Table of calculated band gap and effective electron mass: crystals of space group P-3m1

The table collects the calculated band gap and effective electron mass of 9 crystals of space group P-3m1, obtained with LAK as implemented in VASP 6.6.1. The calculations were carried out on structures that had already been relaxed with r2SCAN.

| crystal | band gap (eV) | electron mass (mₑ) |
|---|---|---|
| LaYSc2O6 | 3.77 | 1.0 |
| Zr2TiO6 | 2.47 | 2.2 |
| Cs3As2I9 | 1.61 | 0.3 |
| Zr2HfS6 | 0.42 | 0.6 |
| LaLuSc2O6 | 3.61 | 0.9 |
| ScGaBN3 | 1.03 | 0.9 |
| Ba2SrTi3O9 | 2.36 | 0.7 |
| Zr2HfO6 | 4.08 | 1.0 |
| NaLiSe2 | 1.04 | 0.4 |

In most cases, the effective electron mass is larger where the band gap is larger. An exception to this tendency is provided by Cs3As2I9 and Zr2HfS6: Cs3As2I9 has the larger band gap of the two (1.61 eV against 0.42 eV), yet its effective electron mass (0.3 mₑ) is smaller than that of Zr2HfS6 (0.6 mₑ). The largest effective electron mass in the table is found for Zr2TiO6 (2.2 mₑ), and the smallest effective electron mass for Cs3As2I9 (0.3 mₑ). For the remaining crystals the mean effective electron mass is 0.6 mₑ, whereas for the 5 crystals that contain oxygen it is 1.2 mₑ.